Using VASP, the effective electron masses of the 11 crystals that contain titanium collected in this table were computed with r2SCAN. Before these calculations, the structures had been relaxed with PBEsol. Mean atomic masses were obtained from the formulas and are not outputs of the calculations.

| crystal | electron mass (mₑ) | mean atomic mass (u) |
|---|---|---|
| Hf2TiO6 (P-3m1) | 2.2 | 56 |
| Hf2TiSnO8 (Immm) | 0.8 | 54 |
| Ba2TiSnO6 (Fm-3m) | 0.5 | 54 |
| Ba2ZrTiO6 (Fm-3m) | 0.6 | 51 |
| SrTi2PbO6 (Fm-3m) | 0.6 | 49 |
| BaTiO3 (cubic perovskite) | 0.6 | 47 |
| TiWO5 (Pmc2_1) | 1.0 | 45 |
| Ba2SrTi3O9 (Amm2) | 0.7 | 43 |
| Ca2TiSnO6 (Amm2) | 1.4 | 34 |
| Mg2ZrTiO6 (I4/m) | 0.9 | 28 |
| CaTiO3 (cubic perovskite) | 0.6 | 27 |

Across the table, the effective electron mass ranges from 0.5 mₑ for Ba2TiSnO6 to 2.2 mₑ for Hf2TiO6. Comparing the effective electron mass with the mean atomic mass across the table reveals no systematic trend. Averaged over the 4 entries that contain barium, the effective electron mass is 0.6 mₑ, whereas the remaining crystals average 1.1 mₑ.